## Crystals that contain hafnium compared by band gap and effective hole mass

The table lists 13 crystals that contain hafnium with their band gap and effective hole mass. We calculate all values with PBE+D3(BJ) in VASP.

```json
[
  {"crystal": "ZrHfSe2S2", "structure": "Cm", "band gap (eV)": 0.45, "hole mass (mₑ)": 0.295},
  {"crystal": "Hf3Se2S4", "structure": "P-3m1", "band gap (eV)": 0.49, "hole mass (mₑ)": 0.307},
  {"crystal": "Hf4SeS7", "structure": "Pm", "band gap (eV)": 0.74, "hole mass (mₑ)": 0.324},
  {"crystal": "HfSn4S10", "structure": "C2/m", "band gap (eV)": 0.76, "hole mass (mₑ)": 0.511},
  {"crystal": "ZrHfTiS6", "structure": "R3", "band gap (eV)": 0.32, "hole mass (mₑ)": 0.530},
  {"crystal": "HfSn3S8", "structure": "C2/m", "band gap (eV)": 0.46, "hole mass (mₑ)": 0.547},
  {"crystal": "Hf3SeS5", "structure": "Cm", "band gap (eV)": 0.72, "hole mass (mₑ)": 0.569},
  {"crystal": "ZrHfSn2S8", "structure": "Pm", "band gap (eV)": 0.85, "hole mass (mₑ)": 0.596},
  {"crystal": "ZrHfS4", "structure": "P2_1/m", "band gap (eV)": 0.72, "hole mass (mₑ)": 0.640},
  {"crystal": "HfPt2SnS8", "structure": "C2/m", "band gap (eV)": 0.59, "hole mass (mₑ)": 0.653},
  {"crystal": "ZrHf3N4Cl4", "structure": "Cm", "band gap (eV)": 2.05, "hole mass (mₑ)": 0.975},
  {"crystal": "HfNCl", "structure": "R-3m", "band gap (eV)": 2.18, "hole mass (mₑ)": 1.004},
  {"crystal": "ZrHfGe2O8", "structure": "Pmm2", "band gap (eV)": 1.08, "hole mass (mₑ)": 1.470}
]
```

- ZrHfSe2S2 shows the smallest effective hole mass, 0.295 mₑ. ZrHfGe2O8 shows the largest, 1.470 mₑ.
- The table shows a trend. The band gap is usually larger in crystals whose effective hole mass is larger.
- An exception is HfPt2SnS8 against HfSn4S10: HfPt2SnS8 has the larger effective hole mass of the two (0.653 mₑ against 0.511 mₑ), yet its band gap of 0.59 eV is smaller than that of HfSn4S10 (0.76 eV).

Expect the band gaps from PBE+D3(BJ) to be smaller than measured ones, as they usually are.